**Results for crystals of space group R-3m: shear modulus and heat capacity at 300 K**

For each of 18 crystals of space group R-3m, the workflow calculated the shear modulus and heat capacity at 300 K with PET-OMAD-S, using UPET 0.3.1. The results are collected in the following table.

```
crystal  shear modulus (GPa)  isobaric heat capacity at 300 K (J/(K·mol of atoms))
ScTi2B6               223.55                                                  15.3
ZrHf2B6               207.47                                                  16.8
Zr2VB6                205.22                                                  16.1
LuHf2B6               203.07                                                  17.2
Zr2AlB6               176.58                                                  16.3
ZrHfN2                142.66                                                  19.8
P                      76.03                                                  22.1
Cu                     52.98                                                  24.2
Ca2BrN                 38.79                                                  23.0
KYS2                   28.94                                                  23.9
Sb                     25.07                                                  24.6
KYSe2                  24.45                                                  24.6
GaSb                   23.37                                                  24.0
CdSnSe2                22.77                                                  25.5
NaBiSe2                21.38                                                  25.3
KYTe2                  17.87                                                  25.0
Ba2BrN                 17.15                                                  24.4
LuTlTe2                17.01                                                  25.0
```

Among all entries, CdSnSe2 shows the highest heat capacity at 300 K and ScTi2B6 the lowest heat capacity at 300 K, with values of 25.5 J/(K·mol of atoms) and 15.3 J/(K·mol of atoms) respectively. The two properties tend to move in opposite directions: where the shear modulus is higher, the heat capacity at 300 K is usually lower. A counterexample appears with CdSnSe2 and Ba2BrN: with 22.77 GPa against 17.15 GPa, CdSnSe2 has the higher shear modulus, and still its heat capacity at 300 K is higher, at 25.5 J/(K·mol of atoms) compared with 24.4 J/(K·mol of atoms). The tendency is broken by Cu and KYS2 as well, since Cu has the higher shear modulus (52.98 GPa against 28.94 GPa) while its heat capacity at 300 K, 24.2 J/(K·mol of atoms), is higher than the 23.9 J/(K·mol of atoms) of KYS2. With one element stepping down its group through KYS2 23.9 J/(K·mol of atoms), KYSe2 24.6 J/(K·mol of atoms), KYTe2 25.0 J/(K·mol of atoms), the heat capacity at 300 K rises from each member to the next.